Below are 11 crystals of four elements. For each one the table gives the minimum optical phonon frequency, bulk modulus and maximum zone-centre phonon frequency without LO shift, as calculated with MACE-MPA-0 in MACE.

```
crystal,structure,min. optical phonon at Γ (cm⁻¹),bulk modulus (GPa),"max. phonon at Γ, no LO shift (cm⁻¹)"
ZnCu2PbTe4,Aem2,25,35.2,170.1
SrZn2SbAs,P3m1,53,47.5,165.9
Ga2InB2Sb5,R3m,30,54.0,471.6
NaLi2CuO2,I4mm,149,59.8,625.4
MgInAu2Sn,P-6m2,30,60.2,192.2
LiNdSO,P4/nmm,79,76.6,512.4
Y2SnPbO6,R-3,64,105.4,595.4
Pd2PtIrGe4,Pm,65,137.4,221.6
Co2IrRuSi4,Pm,105,186.1,397.0
ScCo6AsP3,P-6m2,78,197.1,394.3
SiGe2SnO8,Pm,140,212.2,820.6
```

There is a general tendency for the minimum optical phonon frequency to be higher in crystals whose maximum zone-centre phonon frequency without LO shift is higher. Exceptions exist. For Ga2InB2Sb5, the maximum zone-centre phonon frequency without LO shift is 471.6 cm⁻¹ and the minimum optical phonon frequency 30 cm⁻¹, for Pd2PtIrGe4 they are 221.6 cm⁻¹ and 65 cm⁻¹, so the maximum zone-centre phonon frequency without LO shift of Ga2InB2Sb5 is higher while its minimum optical phonon frequency is lower. A further exception is Y2SnPbO6 compared with Co2IrRuSi4. Its maximum zone-centre phonon frequency without LO shift is higher, 595.4 cm⁻¹ against 397.0 cm⁻¹, but its minimum optical phonon frequency of 64 cm⁻¹ is lower than the 105 cm⁻¹ of Co2IrRuSi4. The table spans maximum zone-centre phonon frequency without LO shift values from 165.9 cm⁻¹ for SrZn2SbAs up to 820.6 cm⁻¹ for SiGe2SnO8.